The table below lists the electron affinity, surface energy, ionisation energy and minimum direct gap of 8 films that contain aluminium, calculated with LDA in VASP 6.6.1.

```
crystal	crystal structure	film	electron affinity (eV)	surface energy (J/m²)	ionisation energy (eV)	minimum direct gap (eV)
GaAlN2(11-20)	P3m1	7.8 Å	3.74	2.341	5.92	2.18
AlIn2Sb3(11-20)	P3m1	4.5 Å	3.94	0.484	5.08	1.32
AlP(110)	zinc blende	3.9 Å	4.01	0.890	6.20	2.34
GaAlSb2(11-20)	R3m	4.3 Å	4.01	0.577	5.16	1.32
Al3GaAsP3(11-20)	R3m	3.9 Å	4.03	0.821	5.99	2.12
AlGa2P3(11-20)	P3m1	3.8 Å	4.04	0.835	5.87	2.02
Al4InSbAs4(010)	Imm2	8.2 Å	4.41	0.772	5.19	1.19
Ga3AlAs4(010)	Cm	5.9 Å	4.77	0.784	5.55	0.81
```

The surface energy ranged from 0.484 J/m² for AlIn2Sb3(11-20) to 2.341 J/m² for GaAlN2(11-20). As a rule, where the ionisation energy was higher, the surface energy was higher too. Against the tendency, AlP(110) shows a higher ionisation energy than GaAlN2(11-20) (6.20 eV vs. 5.92 eV), while its surface energy is lower (0.890 J/m² vs. 2.341 J/m²).